# Crystals of four elements: calculated volume per atom and formation energy

The volume per atom and formation energy shown in the table for 13 crystals of four elements are not measured but computed, using LDA as implemented in SIESTA. Mean atomic mass is included for comparison, but it comes from the formula and not from the calculations.

| crystal | mean atomic mass (u) | volume per atom (Å³) | formation energy (eV/atom) |
|---|---|---|---|
| Ga2Sb3AsN4 (Imm2) | 63.6 | 16.65 | -0.071 |
| HfSnSe2S2 (Cm) | 86.5 | 23.06 | -0.970 |
| BiSbTe2Se (C2/m) | 133.0 | 30.11 | -0.247 |
| NbRe3Se4S4 (Pm) | 91.3 | 18.46 | -0.658 |
| TaW3SeS7 (P3m1) | 86.3 | 17.59 | -1.086 |
| ZnHg2PbTe4 (R3m) | 148.0 | 34.64 | -0.112 |
| ZrHfSO (P3m1) | 79.4 | 14.02 | -2.266 |
| Ti2Nb2MoC5 (R-3m) | 43.8 | 10.29 | -0.670 |
| CdAg2GeTe4 (I-42m) | 113.9 | 30.89 | -0.006 |
| K4SiSnO6 (P2_1/m) | 33.3 | 14.97 | -2.233 |
| NbPt3Se7S (P3m1) | 105.3 | 20.12 | -0.492 |
| TaPtAs2Cl2 (Pm) | 99.5 | 19.97 | -0.580 |
| Ga6As3PN2 (P1) | 58.5 | 17.45 | -0.435 |

Crystals with a higher mean atomic mass tend to have a larger volume per atom as well, although this is a tendency rather than a strict rule. A counterexample is provided by ZrHfSO, whose mean atomic mass of 79.4 u is higher than the 58.5 u of Ga6As3PN2, while its volume per atom (14.02 Å³) is nevertheless smaller than the 17.45 Å³ of Ga6As3PN2. Likewise, TaPtAs2Cl2 has a higher mean atomic mass than HfSnSe2S2, at 99.5 u compared with 86.5 u, and yet the volume per atom of TaPtAs2Cl2 (19.97 Å³) is smaller than that of HfSnSe2S2 (23.06 Å³). The volume per atom ranges from 10.29 Å³ for Ti2Nb2MoC5 up to 34.64 Å³ for ZnHg2PbTe4, so these two crystals mark the smallest and the largest volume per atom in the table. Grouping the table in two, the 3 crystals that contain tellurium reach a mean volume per atom of 31.88 Å³, and the other crystals one of 17.26 Å³. These calculations cannot tell us whether each of the crystals can be made, and some of them have so far existed only on paper.